Band gaps of crystals that contain germanium

Below are band gaps of 6 crystals that contain germanium, calculated with r2SCAN0 using the unnamed plane-wave code. The structures used here had earlier been relaxed with rVV10. Mean atomic masses come straight from the formulas, not from the calculations.

```
crystal      structure  band gap (eV)  mean atomic mass (u)
ScGe2SbS5         P3m1           1.81                    52
ScGe2SbSe5        P3m1           1.64                    79
ScGeSnSbSe5       P3m1           1.52                    84
GeSb2Te2Se2        R3m           0.47                   104
ScGe2SbTe5        P3m1           1.18                   106
GeBi2Te2Se2        R3m           0.61                   129
```

- Crystals with a larger band gap mostly have a lower mean atomic mass.
- The trend does not hold for ScGe2SbTe5 and GeSb2Te2Se2. Although the band gap of ScGe2SbTe5 is larger (1.18 eV versus 0.47 eV), its mean atomic mass is higher (106 u versus 104 u).
- The band gap decreases step by step along ScGe2SbS5 1.81 eV, ScGe2SbSe5 1.64 eV, ScGe2SbTe5 1.18 eV, in which a single element moves down its group.
- The 3 crystals that contain tellurium have a mean band gap of 0.75 eV, the others one of 1.66 eV.
- Band gap ranges from 0.47 eV for GeSb2Te2Se2 up to 1.81 eV for ScGe2SbS5.